Computed maximum zone-centre phonon frequency without LO shift, mean nearest-neighbour distance and minimum optical phonon frequency, crystals that contain selenium

This data set lists the maximum zone-centre phonon frequency without LO shift, mean nearest-neighbour distance and minimum optical phonon frequency of 12 crystals that contain selenium. All values were calculated with PET-OMAD-S in UPET.

| crystal | structure | max. phonon at Γ, no LO shift (cm⁻¹) | mean nearest-neighbour distance (Å) | min. optical phonon at Γ (cm⁻¹) |
|---|---|---|---|---|
| AlGaAg2Se4 | I-4 | 337.89 | 2.46 | 21 |
| Zn6Cd2SeS7 | P3m1 | 338.11 | 2.35 | 25 |
| Cd3Te2Se | P3m1 | 178.07 | 2.72 | 27 |
| CdPbSe2 | P-4m2 | 161.12 | 2.72 | 34 |
| Be5CdSe6 | P3m1 | 560.55 | 2.25 | 35 |
| CdPb3Se3S | R3m | 196.93 | 2.93 | 39 |
| SiH2Se | P4/mmm | 1441.42 | 1.86 | 45 |
| Sc2CdSe4 | I-4 | 286.17 | 2.57 | 49 |
| CuSe | wurtzite | 226.19 | 2.33 | 58 |
| Ge2SnSe2S | P3m1 | 224.62 | 2.69 | 61 |
| Li3PSe2S2 | Fmm2 | 514.08 | 2.24 | 62 |
| CdSnSeS | R3m | 195.63 | 2.79 | 74 |

At 2.93 Å, the mean nearest-neighbour distance of CdPb3Se3S is the largest in the table, whereas that of SiH2Se, at 1.86 Å, is the smallest. On the whole, maximum zone-centre phonon frequency without LO shift and mean nearest-neighbour distance move in opposite directions: where the maximum zone-centre phonon frequency without LO shift is higher, the mean nearest-neighbour distance tends to be smaller. CdPb3Se3S and CdPbSe2 go against this tendency. The maximum zone-centre phonon frequency without LO shift of CdPb3Se3S is higher (196.93 cm⁻¹ compared with 161.12 cm⁻¹), but its mean nearest-neighbour distance, at 2.93 Å, is larger than the 2.72 Å of CdPbSe2. Likewise, AlGaAg2Se4 has a higher maximum zone-centre phonon frequency without LO shift than CuSe (337.89 cm⁻¹ versus 226.19 cm⁻¹), whilst its mean nearest-neighbour distance is larger (2.46 Å versus 2.33 Å).